# Minimum direct gaps across crystals that contain oxygen

Let's look at 8 crystals that contain oxygen. We use VASP 6.6.1 with HSE06 to calculate their minimum direct gaps, and the table sums them up. We don't relax the structures in these runs. That step uses PBEsol, a different method, and happens first. Unlike the other columns, the mean atomic mass follows from the formula rather than from the calculations.

\begin{tabular}{lrrr}
\hline
crystal & structure & mean atomic mass (u) & minimum direct gap (eV) \\
\hline
CO2 & rutile & 14.67 & 2.5 \\
SnO2 & P3\_121 & 50.24 & 3.4 \\
HfTi2Pb3O9 & Pmm2 & 69.32 & 3.6 \\
NaCoO2 & R-3m & 28.48 & 4.2 \\
SiPbO3 & cubic perovskite & 56.66 & 4.3 \\
Nb2O5 & C2/m & 37.97 & 4.4 \\
BaZrAl2O6 & R32 & 37.85 & 4.6 \\
Zr3HfO8 & P-4m2 & 48.35 & 5.8 \\
\hline
\end{tabular}

The minimum direct gap runs from 2.5 eV for CO2 up to 5.8 eV for Zr3HfO8. In this table, mean atomic mass and minimum direct gap don't track each other in any clear way.